In this experiment 7 crystals of space group P-62c were calculated with MACE-MPA-0 in MACE 0.3.16, and their formation energy, lattice parameter a and density are set out below.

\begin{tabular}{lrrr}
\hline
crystal & formation energy (eV/atom) & a (Å) & density (g/cm³) \\
\hline
CaBe3O4 & -2.8796 & 4.58 & 2.72 \\
SrBe3O4 & -2.8939 & 4.63 & 3.56 \\
BaBe3O4 & -2.8283 & 4.70 & 4.27 \\
Be3PbO4 & -2.3693 & 4.64 & 5.77 \\
Ti3Co3SiGe2 & -0.6664 & 6.14 & 6.73 \\
TiTaWN3 & -0.9022 & 5.01 & 12.03 \\
TaW2N3 & -0.5204 & 4.94 & 16.11 \\
\hline
\end{tabular}

The density ranges from 2.72 g/cm³ for CaBe3O4 to 16.11 g/cm³ for TaW2N3. On the whole, the formation energy is higher where the density is higher. An exception is SrBe3O4: its density is higher than that of CaBe3O4 (3.56 g/cm³ against 2.72 g/cm³), yet its formation energy is lower (−2.8939 eV/atom against −2.8796 eV/atom). The 4 crystals that contain oxygen have a mean density of 4.08 g/cm³, the remainder one of 11.62 g/cm³.